**Calculated elastic constant C33 and longitudinal speed of sound for crystals that contain strontium**

Calculated with SevenNet-l3i5 in SevenNet: elastic constant C33 and longitudinal speed of sound of 7 crystals that contain strontium.

```
crystal      structure  C33 (GPa)  longitudinal speed of sound (km/s)
Ba2SrZr3O9       P-3m1     249.62                               6.819
SrCa2N2          P-3m1      71.03                               5.383
Sr2AlBiO6       P4/mmm     238.79                               6.157
SrCa2As2         P-3m1      44.12                               4.237
SrCa2Sb2         P-3m1      32.38                               3.591
BaSr5GaBiO2     P4/mmm      50.26                               3.147
Sr3MgNb2O9       P-3m1     233.30                               6.551
```

Elastic constant C33 and longitudinal speed of sound tend to rise together. A higher elastic constant C33 usually comes with a higher longitudinal speed of sound. The tendency does not always hold. For Sr2AlBiO6, the elastic constant C33 is higher than for Sr3MgNb2O9 (238.79 GPa against 233.30 GPa), and still its longitudinal speed of sound is lower (6.157 km/s against 6.551 km/s).

Split the table into the 3 crystals that contain calcium and the rest. The mean elastic constant C33 is 49.18 GPa in the first group and 192.99 GPa in the second. Of all entries, Ba2SrZr3O9 shows the highest elastic constant C33 (249.62 GPa) and SrCa2Sb2 the lowest (32.38 GPa).